The table below lists the substitution energy and change in volume per atom of 9 gallium-doped crystals that contain germanium, all calculated at the PBEsol level with GPAW 26.7.0.

| crystal | crystal structure | defect | substitution energy (eV) | change in volume (%) |
|---|---|---|---|---|
| Si5Ge2 | R3m | Ga-doped, cell of 42 atoms | 0.5 | 0.397 |
| Si7Ge | Cm | Ga-doped, cell of 32 atoms | 0.5 | 0.072 |
| WSiGe | I4mm | Ga-doped, cell of 27 atoms | −0.1 | 0.063 |
| Ge | diamond | Ga-doped, cell of 32 atoms | 0.1 | −0.043 |
| Ru4Si3Ge | R3 | Ga-doped, cell of 32 atoms | 0.0 | −0.072 |
| GeTe | R3m | Ga-doped, cell of 32 atoms | −0.1 | −0.695 |
| Si2Ge9Sn | P3m1 | Ga-doped, cell of 48 atoms | −0.3 | −1.101 |
| GeSn | wurtzite | Ga-doped, cell of 36 atoms | 0.0 | −1.261 |
| Ge7Sn | R3m | Ga-doped, cell of 32 atoms | −0.2 | −1.629 |

There is a general tendency for the substitution energy to be higher in those crystals whose change in volume per atom is larger. Compare Ga-doped WSiGe with Ga-doped Ru4Si3Ge. With 0.063 % against −0.072 %, Ga-doped WSiGe has a larger change in volume per atom, yet its substitution energy of −0.1 eV is lower than the 0.0 eV of Ga-doped Ru4Si3Ge. A similar departure is seen for Ga-doped GeTe relative to Ga-doped GeSn: with a change in volume per atom of −0.695 % against −1.261 %, Ga-doped GeTe has the larger value, and yet its substitution energy is lower, −0.1 eV compared with 0.0 eV for Ga-doped GeSn. The change in volume per atom is largest for Ga-doped Si5Ge2, with 0.397 %, and smallest for Ga-doped Ge7Sn, with −1.629 %. The 3 crystals that contain tin have a mean change in volume per atom of −1.330 %, the remainder one of −0.046 %.

All defects considered are neutral. Their energies are taken with respect to exchange of atoms with the pure elements.